## Films that contain platinum: mean nearest-neighbour distance and surface energy

The table lists the mean nearest-neighbour distance and surface energy of 14 films that contain platinum. All values were calculated with PET-OMAD-S in UPET.

```
crystal         crystal structure    film  mean nearest-neighbour distance (Å)  surface energy (J/m²)
LiLu2Pt(110)              Heusler   7.2 Å                                2.877                  1.184
TiPt3(111)             Cu3Au type  11.3 Å                                2.668                  1.808
PtRh(110)                  P4/mmm   7.7 Å                                2.660                  2.390
SrPtAs(11-20)            P6_3/mmc   6.3 Å                                2.658                  0.975
BaPtAs(001)                 P2_13   6.7 Å                                2.656                  0.724
PtIr3(010)                   Pmmn   7.7 Å                                2.647                  2.789
ZnPt(110)                  P4/mmm  18.3 Å                                2.632                  1.701
CdPt2Sn(11-20)              P-6m2   4.1 Å                                2.626                  1.105
Zn2PdPt(010)                 Cmcm   8.1 Å                                2.592                  1.554
Al2PtIr(110)               P4/mmm   8.2 Å                                2.570                  1.853
InPt2As(100)               Pmn2_1   7.4 Å                                2.513                  1.175
SrPt2Si(11-20)             P6_222   4.1 Å                                2.432                  1.293
Pt2Si3(0001)             P6_3/mmc  12.0 Å                                2.422                  1.303
TiPtSi2(100)               Pmn2_1   7.1 Å                                2.407                  1.356
```

Sorting by surface energy does not sort the mean nearest-neighbour distance in any clear way.